This table covers 9 antimony-doped crystals. Their change in volume per atom, substitution energy and distance to the site's neighbours were obtained from calculations with MACE-MPA-0 in MACE 0.3.16.

```
crystal      crystal structure                                                             defect  change in volume (%)  substitution energy (eV)  mean distance to neighbours (Å)
Ta2NbN3                  P-62m                                         Sb-doped, cell of 36 atoms                  1.21                      5.64                           2.2602
AlN                zinc blende                                         Sb-doped, cell of 54 atoms                  2.75                      5.42                           2.0651
ZnSiN2                  Pna2_1                                         Sb-doped, cell of 32 atoms                  3.90                      5.17                           1.9972
SiC                         Cm                                         Sb-doped, cell of 32 atoms                  2.61                      2.56                           2.1532
Cd3Hg3Te4S2                 Pm                                         Sb-doped, cell of 24 atoms                 -0.31                      1.15                           2.7996
InCuSe2                  I-42d                                         Sb-doped, cell of 32 atoms                  1.29                      1.12                           2.6551
Si3Sn                    P-4m2                                         Sb-doped, cell of 32 atoms                 -0.17                      0.21                           2.6305
Si4Ge3C                    R3m  Sb-doped, +3% biaxial strain in the (111) plane, cell of 32 atoms                  1.78                      0.13                           2.2792
SiSn                        Cm                                         Sb-doped, cell of 32 atoms                  0.02                      0.09                           2.7321
```

- Where the distance to the site's neighbours is larger, the substitution energy is usually lower.
- Sb-doped Cd3Hg3Te4S2 has a larger distance to the site's neighbours than Sb-doped Si4Ge3C (2.7996 Å against 2.2792 Å), yet its substitution energy is higher, at 1.15 eV against 0.13 eV.
- A close match in distance to the site's neighbours between Sb-doped Ta2NbN3 (2.2602 Å) and Sb-doped Si4Ge3C (2.2792 Å) does not extend to the substitution energy, which is 5.64 eV and 0.13 eV respectively.

The defects are neutral, and their energies refer to atoms exchanged with the pure elements.